Crystals that contain cadmium compared by density, bulk modulus and shear modulus

Here we compare 14 crystals that contain cadmium by their density, bulk modulus and shear modulus. The values are not measured but calculated, with PBEsol in the unnamed code.

| crystal | structure | density (g/cm³) | bulk modulus (GPa) | shear modulus (GPa) |
|---|---|---|---|---|
| Mg3ZnCd2Te6 | P31m | 4.78 | 39.7 | 13.31 |
| MgZnCd2Te2Se2 | P1 | 5.21 | 47.1 | 16.35 |
| Zn2Cd3Te3S2 | R3m | 5.47 | 49.4 | 16.80 |
| Cd2TeSe | P2 | 6.55 | 37.2 | 16.97 |
| Al2GaCd3Bi3Te3 | Cm | 6.18 | 41.5 | 18.20 |
| Ca3La3CdPb | R-3m | 5.69 | 32.8 | 18.85 |
| ZnCdSe2 | R3m | 5.54 | 56.7 | 20.35 |
| ZnBe2Cd3Te6 | P1 | 5.74 | 47.7 | 21.22 |
| Ba2CdSe2F2 | P-4m2 | 5.71 | 49.7 | 24.81 |
| Zn3CdSe2S2 | P3m1 | 4.98 | 66.4 | 25.81 |
| Zn3CdO4 | Amm2 | 5.80 | 119.7 | 26.98 |
| MgIn4CdO8 | F-43m | 6.43 | 140.4 | 51.04 |
| Mg2ZnCdO4 | C2/m | 5.74 | 158.4 | 78.84 |
| Cd2GeSnO6 | R3 | 7.49 | 169.4 | 80.36 |

As a rule, though not always, the crystals whose bulk modulus is higher are also those whose shear modulus is higher. An exception is MgZnCd2Te2Se2: its bulk modulus is higher than that of Ca3La3CdPb (47.1 GPa against 32.8 GPa), yet its shear modulus is lower (16.35 GPa against 18.85 GPa).

The comparison of Zn2Cd3Te3S2 with Al2GaCd3Bi3Te3 provides a further case. For Zn2Cd3Te3S2 the bulk modulus is 49.4 GPa, which is higher than the 41.5 GPa found for Al2GaCd3Bi3Te3, and yet the shear modulus of Zn2Cd3Te3S2, at 16.80 GPa, is lower than that of Al2GaCd3Bi3Te3, at 18.20 GPa. The 4 crystals that contain oxygen have a mean shear modulus of 59.30 GPa, the others one of 19.27 GPa. Looking down the column for shear modulus, we find the highest value for Cd2GeSnO6 (80.36 GPa) and the lowest for Mg3ZnCd2Te6 (13.31 GPa).